# Density and mean nearest-neighbour distance of crystals that contain potassium

Listed: density and mean nearest-neighbour distance of 11 crystals that contain potassium, computed with PET-OMat-S in UPET. The mean atomic mass column is fixed by composition and is not a result of the calculations.

| crystal | structure | mean atomic mass (u) | density (g/cm³) | mean nearest-neighbour distance (Å) |
|---|---|---|---|---|
| Cs2KSbI6 | Fm-3m | 119 | 3.72 | 3.3684 |
| K3MoI6 | Fm-3m | 97 | 3.49 | 3.1680 |
| KCo2SbAs | I4mm | 71 | 5.44 | 2.5596 |
| KTiSe2 | R3m | 61 | 4.14 | 2.7961 |
| CsKCl2 | Cmcm | 61 | 2.68 | 3.1953 |
| K4HgP2 | R-3m | 60 | 2.72 | 2.9339 |
| Cs2KScCl6 | Fm-3m | 56 | 2.75 | 2.8409 |
| K2TaCl6 | Fm-3m | 52 | 3.03 | 2.6753 |
| KS | P-62m | 36 | 1.88 | 2.6727 |
| KLiS2 | P3m1 | 28 | 1.85 | 2.5767 |
| KC2 | I4/mmm | 21 | 1.46 | 1.8610 |

Of all entries, Cs2KSbI6 has the largest mean nearest-neighbour distance (3.3684 Å) and KC2 the smallest (1.8610 Å). Where the mean atomic mass is higher, the mean nearest-neighbour distance is usually larger as well. Against this trend, the mean nearest-neighbour distance of KCo2SbAs (2.5596 Å) is smaller than that of Cs2KScCl6 (2.8409 Å), even though the mean atomic mass of KCo2SbAs (71 u) is higher than that of Cs2KScCl6 (56 u). Calculations of this kind do not show whether all of these crystals can be made. Some exist only on paper.